## A table of elastic constant C12 and lattice parameter a for crystals of the CsCl type

For 14 crystals of the CsCl type, elastic constant C12 and lattice parameter a were computed with LAMMPS at the EAM level and are collected below.

| crystal | C12 (GPa) | a (Å) |
|---|---|---|
| AgPb | 66.0 | 3.59 |
| ZrCu | 97.3 | 3.19 |
| CuAg | 117.2 | 3.09 |
| TiNi | 121.5 | 3.05 |
| AlPt | 122.7 | 3.14 |
| AlNi | 143.1 | 2.83 |
| CuPd | 146.1 | 3.01 |
| TiPd | 147.9 | 3.22 |
| TaCu | 160.9 | 3.08 |
| TaCo | 166.6 | 3.05 |
| TiPt | 167.7 | 3.22 |
| AuPd | 168.1 | 3.18 |
| FeCo | 171.0 | 2.83 |
| WMo | 199.1 | 3.17 |

In this set, elastic constant C12 and lattice parameter a appear unrelated. The highest elastic constant C12 in the table belongs to WMo (199.1 GPa), the lowest to AgPb (66.0 GPa).